For each of 7 crystals of three elements, the table shows the effective electron mass, effective hole mass, minimum direct gap and density. These figures were computed with PBEsol, using GPAW 26.7.0.

| crystal | structure | electron mass (mₑ) | hole mass (mₑ) | minimum direct gap (eV) | density (g/cm³) |
|---|---|---|---|---|---|
| Mg4As2Se | P-6m2 | 0.11 | 0.48 | 0.648 | 2.9 |
| ZnPbS2 | P6_3mc | 0.41 | 0.58 | 0.876 | 5.5 |
| TlPbI3 | cubic perovskite | 0.13 | 0.09 | 1.011 | 5.6 |
| Ge5PbC6 | P3m1 | 0.39 | 0.46 | 1.117 | 6.9 |
| Si7GeC8 | F-43m | 0.31 | 0.51 | 1.333 | 3.6 |
| TiPtGe | half-Heusler | 0.54 | 0.66 | 1.795 | 10.1 |
| Tl2SiF6 | Fm-3m | 0.52 | 1.11 | 4.692 | 6.2 |

TiPtGe has the highest density in the table, 10.1 g/cm³. The lowest density belongs to Mg4As2Se, at 2.9 g/cm³. There is a broad trend in the table. A higher density tends to go with a larger effective electron mass, though not in every case. Not every crystal fits. TlPbI3 has the higher density (5.6 g/cm³, against 5.5 g/cm³ for ZnPbS2) but the smaller effective electron mass (0.13 mₑ, against 0.41 mₑ). The density of ZnPbS2 is 5.5 g/cm³, close to the 5.6 g/cm³ of TlPbI3. The effective electron mass, however, is 0.41 mₑ for ZnPbS2 and 0.13 mₑ for TlPbI3.